For 14 films that contain platinum, the table gives the surface energy, density of states near the Fermi level and work function as we calculate them with PBEsol, using GPAW 26.7.0.

```json
[
  {"crystal": "CuPt(10-10)", "crystal structure": "R-3m", "film": "6.2 Å", "surface energy (J/m²)": 2.148, "DOS within 0.2 eV of the Fermi level (states/eV per atom)": 0.83, "work function (eV)": 5.256},
  {"crystal": "PtRu(110)", "crystal structure": "P4/mmm", "film": "5.7 Å", "surface energy (J/m²)": 2.765, "DOS within 0.2 eV of the Fermi level (states/eV per atom)": 1.37, "work function (eV)": 5.241},
  {"crystal": "PtBi2(100)", "crystal structure": "I4/mmm", "film": "10.2 Å", "surface energy (J/m²)": 0.552, "DOS within 0.2 eV of the Fermi level (states/eV per atom)": 0.27, "work function (eV)": 4.409},
  {"crystal": "AuPt(110)", "crystal structure": "P4/mmm", "film": "7.9 Å", "surface energy (J/m²)": 1.641, "DOS within 0.2 eV of the Fermi level (states/eV per atom)": 0.84, "work function (eV)": 5.628},
  {"crystal": "Al2Pt(110)", "crystal structure": "antifluorite", "film": "8.3 Å", "surface energy (J/m²)": 1.501, "DOS within 0.2 eV of the Fermi level (states/eV per atom)": 0.44, "work function (eV)": 4.510},
  {"crystal": "PtIrSiGe(010)", "crystal structure": "P2_1/m", "film": "7.2 Å", "surface energy (J/m²)": 1.919, "DOS within 0.2 eV of the Fermi level (states/eV per atom)": 0.46, "work function (eV)": 4.843},
  {"crystal": "Al2CuPt(001)", "crystal structure": "P2_1", "film": "14.5 Å", "surface energy (J/m²)": 1.384, "DOS within 0.2 eV of the Fermi level (states/eV per atom)": 0.29, "work function (eV)": 4.559},
  {"crystal": "Pd2Pt3(100)", "crystal structure": "C2/m", "film": "12.0 Å", "surface energy (J/m²)": 1.891, "DOS within 0.2 eV of the Fermi level (states/eV per atom)": 1.79, "work function (eV)": 5.249},
  {"crystal": "AlPt(110)", "crystal structure": "CsCl type", "film": "8.6 Å", "surface energy (J/m²)": 1.176, "DOS within 0.2 eV of the Fermi level (states/eV per atom)": 0.40, "work function (eV)": 4.783},
  {"crystal": "Al3CuPt(11-20)", "crystal structure": "P3m1", "film": "6.3 Å", "surface energy (J/m²)": 1.388, "DOS within 0.2 eV of the Fermi level (states/eV per atom)": 0.33, "work function (eV)": 4.652},
  {"crystal": "VPtSi(110)", "crystal structure": "half-Heusler", "film": "8.2 Å", "surface energy (J/m²)": 1.931, "DOS within 0.2 eV of the Fermi level (states/eV per atom)": 0.81, "work function (eV)": 4.628},
  {"crystal": "Al3Ni2Pt(010)", "crystal structure": "Cmmm", "film": "18.5 Å", "surface energy (J/m²)": 1.776, "DOS within 0.2 eV of the Fermi level (states/eV per atom)": 0.38, "work function (eV)": 4.821},
  {"crystal": "Al2CoPt(010)", "crystal structure": "Pmc2_1", "film": "15.5 Å", "surface energy (J/m²)": 2.172, "DOS within 0.2 eV of the Fermi level (states/eV per atom)": 0.72, "work function (eV)": 4.876},
  {"crystal": "CoPt(10-10)", "crystal structure": "R-3m", "film": "4.6 Å", "surface energy (J/m²)": 2.261, "DOS within 0.2 eV of the Fermi level (states/eV per atom)": 1.26, "work function (eV)": 5.168}
]
```

As a tendency, the table pairs a higher surface energy with a higher density of states near the Fermi level. Al2CoPt(010) and Pd2Pt3(100) go against this tendency: Al2CoPt(010) has the higher surface energy (2.172 J/m² against 1.891 J/m²), yet its density of states near the Fermi level is lower, 0.72 states/eV per atom against 1.79 states/eV per atom. Likewise, PtIrSiGe(010) shows the higher surface energy (1.919 J/m², compared with 1.641 J/m² for AuPt(110)), while its density of states near the Fermi level is lower: 0.46 states/eV per atom against 0.84 states/eV per atom for AuPt(110). With almost equal surface energy, 1.919 J/m² for PtIrSiGe(010) and 1.891 J/m² for Pd2Pt3(100), the two crystals still differ clearly in density of states near the Fermi level (0.46 states/eV per atom and 1.79 states/eV per atom).